# The in-plane Young's modulus and mean nearest-neighbour distance of single layers from calculation

This table holds calculated in-plane Young's modulus and mean nearest-neighbour distance for 13 single layers. The calculations used PBEsol+D3 and were run in SIESTA 5.4.2.

| crystal | in-plane Young's modulus (N/m) | mean nearest-neighbour distance (Å) |
|---|---|---|
| CdF2 | 45.12 | 2.2540 |
| CuCl | 16.03 | 2.3321 |
| GaS | 83.15 | 2.3402 |
| GaInS2 | 66.38 | 2.4392 |
| CuBr | 20.31 | 2.4857 |
| GaInSe2 | 58.72 | 2.5654 |
| CuI | 30.08 | 2.6058 |
| GaInTe2 | 50.23 | 2.6793 |
| CdBr2 | 30.42 | 2.7712 |
| BiSbSe3 | 67.87 | 2.8641 |
| CdI2 | 30.29 | 2.9773 |
| BiSbTe3 | 61.17 | 3.0517 |
| Bi2Te3 | 61.07 | 3.0890 |

I see no clear connection between the mean nearest-neighbour distance and the in-plane Young's modulus of these crystals. In this set, Bi2Te3 has the largest mean nearest-neighbour distance and CdF2 the smallest mean nearest-neighbour distance, with values of 3.0890 Å and 2.2540 Å.